The following table gives the band gap and volume per atom of 6 crystals of space group P3_221. The values are results of rev-vdW-DF2 calculations carried out in CP2K 2026.2.

| crystal | band gap (eV) | volume per atom (Å³) |
|---|---|---|
| O | 3.487 | 12.26 |
| SiO2 | 6.226 | 12.36 |
| CdS | 0.858 | 22.03 |
| S | 1.759 | 23.64 |
| Se | 0.913 | 28.10 |
| HgTe | 0.388 | 32.15 |

On the whole, the volume per atom is smaller where the band gap is larger. A departure from this is found for SiO2 and O. Although the band gap of SiO2 is larger (6.226 eV versus 3.487 eV), its volume per atom is larger (12.36 Å³ versus 12.26 Å³).